# Band gap and mean nearest-neighbour distance results for sheets that contain boron

All values in this table were calculated with LDA, using VASP. It covers the band gap and mean nearest-neighbour distance of 7 sheets that contain boron.

| crystal | form | band gap (eV) | mean nearest-neighbour distance (Å) |
|---|---|---|---|
| AlB3N4 | single layer | 4.15 | 1.4883 |
| Al3BN4 | single layer | 3.03 | 1.6099 |
| BN | single layer | 4.60 | 1.4379 |
| BAs | 4 layers | 0.00 | 1.9345 |
| BP | single layer | 0.83 | 1.8381 |
| B3PN2 | single layer | 1.94 | 1.5283 |
| AlBN2 | single layer | 3.31 | 1.5260 |

Of all entries, BN had the largest band gap (4.60 eV) and BAs the smallest (0.00 eV). In most cases, the crystals with the larger mean nearest-neighbour distance showed the smaller band gap. The trend did not hold for Al3BN4 compared with B3PN2. Although Al3BN4 had the larger mean nearest-neighbour distance (1.6099 Å versus 1.5283 Å), its band gap (3.03 eV) was larger than that of B3PN2 (1.94 eV). The 3 crystals that contain aluminium had a mean band gap of 3.50 eV, the others one of 1.84 eV.